## Computed formation energy, maximum zone-centre phonon frequency without LO shift and minimum optical phonon frequency of crystals that contain calcium

Below are formation energy, maximum zone-centre phonon frequency without LO shift and minimum optical phonon frequency of 14 crystals that contain calcium. They come from SevenNet-0 calculations run in SevenNet.

| crystal | formation energy (eV/atom) | max. phonon at Γ, no LO shift (cm⁻¹) | min. optical phonon at Γ (cm⁻¹) |
|---|---|---|---|
| Ca2CeWS6 (P4/mmm) | -1.07 | 381.74 | -133.64 |
| CaYSbS (P4/mmm) | -1.51 | 213.73 | -72.38 |
| BaCaTi2O6 (I-42m) | -3.11 | 758.40 | -168.74 |
| Ca2Al3As3 (P4mm) | -0.46 | 265.45 | 35.71 |
| SrCaRu2O6 (I-42m) | -1.79 | 551.51 | -122.64 |
| CaYPS (P4/mmm) | -1.81 | 259.33 | 111.88 |
| Ca3In2Bi4 (Pnnm) | -0.57 | 130.32 | 14.92 |
| CaLaBi (I4/mmm) | -0.74 | 129.03 | 43.63 |
| SrCaHf2O6 (Pmm2) | -3.35 | 816.60 | -153.13 |
| Ca2TaN3 (C2/m) | -1.26 | 586.67 | -33.53 |
| Ca2Br2O (Cmmm) | -2.28 | 398.87 | -46.80 |
| RbCaBr3 (cubic perovskite) | -2.05 | 188.44 | 23.47 |
| CaTi2PbO6 (I-42m) | -2.74 | 769.46 | -135.38 |
| CaMg2CdO4 (Cm) | -2.24 | 509.42 | 89.28 |

Where the maximum zone-centre phonon frequency without LO shift is higher, the formation energy is usually lower. Ca2CeWS6 and RbCaBr3 go against the tendency. The maximum zone-centre phonon frequency without LO shift is higher for Ca2CeWS6, at 381.74 cm⁻¹ against 188.44 cm⁻¹. Its formation energy is still higher, at -1.07 eV/atom against -2.05 eV/atom. Of all entries, Ca2Al3As3 has the highest formation energy (-0.46 eV/atom). SrCaHf2O6 has the lowest (-3.35 eV/atom).

Some entries in the phonon table are negative. These are imaginary frequencies, listed with a minus sign. They show that the structure is unstable as given.